**Point defects in crystals that contain platinum, calculated outward shift of the neighbours and maximum shift of a host atom**

10 point defects in crystals that contain platinum. Columns: outward shift of the neighbours and maximum shift of a host atom. Values calculated with EAM, run in LAMMPS 22 Jul 2025.

| crystal | crystal structure | defect | mean outward shift of neighbours (Å) | max. shift of a host atom (Å) |
|---|---|---|---|---|
| CoNiPt2 | Cmmm | Ni vacancy, cell of 31 atoms | -0.03 | 0.101 |
| Ag3Pt | Cu3Au type | Pt-on-Ag antisite, cell of 32 atoms | -0.03 | 0.096 |
| Pd2Pt | I4/mmm | Pd vacancy, cell of 26 atoms | -0.04 | 0.053 |
| AuPt7 | Fm-3m | Pt vacancy (next to 12 Pt), cell of 31 atoms | -0.03 | 0.026 |
| FePt3 | Cu3Au type | Fe vacancy, cell of 31 atoms | -0.02 | 0.023 |
| Fe6NiPt | Fm-3m | Fe-on-Pt antisite, cell of 32 atoms | -0.02 | 0.021 |
| Co2PdPt | Cmmm | Pd-on-Pt antisite, cell of 32 atoms | 0.01 | 0.020 |
| AlPtMo6 | Pm-3 | Pt-on-Al antisite, cell of 32 atoms | -0.01 | 0.008 |
| Pd3Pt | Cu3Au type | Pd-on-Pt antisite, cell of 32 atoms | 0.01 | 0.005 |
| Fe2Ni3Pt3 | P-4m2 | Ni-on-Fe antisite (next to 4 Ni and 8 Pt), −2% biaxial strain in the (001) plane, cell of 32 atoms | 0.00 | 0.005 |

Where the outward shift of the neighbours is larger, the maximum shift of a host atom is mostly smaller. Exception: the Ni vacancy in CoNiPt2 has the larger outward shift of the neighbours (-0.03 Å vs -0.04 Å for the Pd vacancy in Pd2Pt), but its maximum shift of a host atom is larger (0.101 Å vs 0.053 Å).